**Density of states near the Fermi level, density and lattice parameter a of crystals of space group P3m1 that contain platinum**

In this section we compare 8 crystals of space group P3m1 that contain platinum. With LDA in Quantum ESPRESSO, we calculate their density of states near the Fermi level, density and lattice parameter a, which the table lists. The column for mean atomic mass needs no calculation, since the formula alone determines it. The calculations leave open whether each crystal can be made. Some of them are known only on paper.

```
crystal,DOS within 0.2 eV of the Fermi level (states/eV per atom),mean atomic mass (u),density (g/cm³),a (Å)
NiPtRuSi6,0.3,58.2,6.7,3.8928
PtTeS,0.3,118.2,10.0,3.8121
PtTeSe,0.3,133.9,10.4,3.8975
Ni2AuPtSi2,0.4,94.3,11.7,3.8272
Ni2PdPtSi2,0.4,79.2,10.3,3.8352
CuPt,0.5,129.3,16.5,2.6694
Pt2TeSeS2,0.6,110.1,9.4,3.5262
MnFePt,1.3,102.0,14.5,2.5629
```

PtTeSe has the largest lattice parameter a in the table (3.8975 Å), and MnFePt has the smallest lattice parameter a (2.5629 Å). As a rule, the table shows a lower density of states near the Fermi level for crystals whose lattice parameter a is larger. Compared with PtTeS, Ni2PdPtSi2 goes against the trend. It has a larger lattice parameter a, 3.8352 Å instead of 3.8121 Å, and still its density of states near the Fermi level of 0.4 states/eV per atom is higher than the 0.3 states/eV per atom of PtTeS. If we split the table, the 3 crystals that contain silicon reach a mean lattice parameter a of 3.8517 Å, and the rest reach 3.2936 Å.